The table below lists mean nearest-neighbour distance and electron affinity for 8 sheets that contain hafnium, calculated with PBEsol in Quantum ESPRESSO.

| crystal | mean nearest-neighbour distance (Å) | electron affinity (eV) |
|---|---|---|
| HfPt2SnS8 | 2.414 | 5.221 |
| ZrHfTiSe6 | 2.586 | 5.282 |
| ZrHfO4 | 2.091 | 3.356 |
| Hf3TiSe7S | 2.580 | 5.334 |
| Zr3HfS12 | 2.334 | 4.962 |
| ZrHfS6 | 2.331 | 4.936 |
| ZrHf2Se2S4 | 2.561 | 5.160 |
| ZrHf2S6 | 2.531 | 5.250 |

The data show that a larger mean nearest-neighbour distance is usually found alongside a larger electron affinity. One departure from this concerns HfPt2SnS8 and ZrHf2Se2S4. Although the electron affinity of HfPt2SnS8 is larger, at 5.221 eV against 5.160 eV, its mean nearest-neighbour distance is smaller, at 2.414 Å against 2.561 Å. Of all entries, ZrHfTiSe6 has the largest mean nearest-neighbour distance (2.586 Å) and ZrHfO4 the smallest (2.091 Å).